The elastic constant C13, elastic constant C12 and elastic constant C33 of crystals of three elements

I used SevenNet 0.13.0 with SevenNet-l3i5 to calculate the elastic constant C13, elastic constant C12 and elastic constant C33 for 11 crystals of three elements. The table gives the values I obtained.

```
crystal   structure  C13 (GPa)  C12 (GPa)  C33 (GPa)
TaNbN2         P321        161     230.38      557.2
TaMoC2        P-6m2        141     190.88      643.8
NbAlO4        I-4m2        125     115.90      212.2
Os4Si3Ge         R3        105     117.95      267.3
Ga2Cd4O7   P6_3/mmc        104     115.73      236.1
AlGa4N5        R-3m         98     143.14      465.7
TiAl4C4       P-3m1         66     133.73      325.5
GeSeS        P4/mbm         45      68.50       87.8
SrMg2Bi2      P-3m1         25      26.42       45.1
KBiF6      P4_2/mcm         15      17.63       24.4
NaBeAs     P6_3/mmc         12      42.14       49.4
```

When I compared the elastic constant C12 with the elastic constant C13, a higher elastic constant C12 was most of the time linked to a higher elastic constant C13. I noticed at least one case that does not fit. With 143.14 GPa, the elastic constant C12 of AlGa4N5 is higher than the 115.90 GPa of NbAlO4, but the elastic constant C13 of AlGa4N5 is lower, at 98 GPa against 125 GPa. I found the highest elastic constant C13 for TaNbN2, at 161 GPa, while the lowest belongs to NaBeAs, at 12 GPa.